### Crystals of space group P-6m2: calculated density of states near the Fermi level and net spin moment per atom

We report the density of states near the Fermi level and net spin moment per atom of 9 crystals of space group P-6m2. All values were obtained from r2SCAN calculations performed with GPAW. Structural relaxation preceded the present calculations and was carried out with PBE+D3(BJ).

| crystal | DOS within 0.2 eV of the Fermi level (states/eV per atom) | net moment per atom (μB) |
|---|---|---|
| VMoS4 | 0.14 | 0.155 |
| VSeS | 0.24 | 0.308 |
| VSbS4 | 0.30 | 0.170 |
| ReMoSe2S2 | 0.33 | 0.119 |
| VSbTe4 | 0.38 | 0.182 |
| NbVSe4 | 0.45 | 0.155 |
| VBiS4 | 0.50 | 0.170 |
| TaReSe4 | 0.57 | 0.092 |
| ReTeSe | 0.65 | 0.256 |

Within this table, no clear relation between the density of states near the Fermi level and the net spin moment per atom is apparent. The net spin moment per atom ranges from 0.092 μB for TaReSe4 to 0.308 μB for VSeS.